**Computed minimum direct gap, ionisation energy and electron affinity for a set of films with (11-20) faces**

The following table holds the minimum direct gap, ionisation energy and electron affinity of 9 films with (11-20) faces. The values come from calculations in CP2K with PBE+D3(BJ). The structures used here come from a prior relaxation with PBE.

| crystal | crystal structure | film | minimum direct gap (eV) | ionisation energy (eV) | electron affinity (eV) |
|---|---|---|---|---|---|
| Al3As2P(11-20) | P3m1 | 6.0 Å | 0.418 | 5.498 | 5.178 |
| Sr2NF(11-20) | R-3m | 3.8 Å | 0.569 | 1.978 | 1.409 |
| Cs2O(11-20) | R-3m | 6.4 Å | 0.619 | 2.225 | 1.606 |
| HgZnTe2(11-20) | R3m | 11.3 Å | 0.818 | 5.024 | 4.205 |
| GaAlSb2(11-20) | R3m | 4.4 Å | 1.382 | 4.970 | 3.795 |
| MgZn2O3(11-20) | P3m1 | 4.9 Å | 1.947 | 5.705 | 3.816 |
| KSbO3(11-20) | R-3 | 8.2 Å | 2.077 | 6.049 | 3.972 |
| SnC(11-20) | wurtzite | 7.2 Å, H-capped | 2.924 | 4.783 | 1.989 |
| CsBiF6(11-20) | R-3 | 4.1 Å | 2.997 | 9.357 | 6.376 |

Across the table, the ionisation energy mostly increases with the electron affinity. Compared with KSbO3(11-20), Al3As2P(11-20) has a larger electron affinity (5.178 eV against 3.972 eV) but an ionisation energy that is lower (5.498 eV against 6.049 eV). This pair runs against the tendency. The comparison of HgZnTe2(11-20) with MgZn2O3(11-20) gives a further exception. Although the electron affinity of HgZnTe2(11-20) is larger (4.205 eV against 3.816 eV), its ionisation energy is lower than that of MgZn2O3(11-20) (5.024 eV against 5.705 eV). Of all entries, CsBiF6(11-20) has the highest ionisation energy (9.357 eV) and Sr2NF(11-20) the lowest ionisation energy (1.978 eV).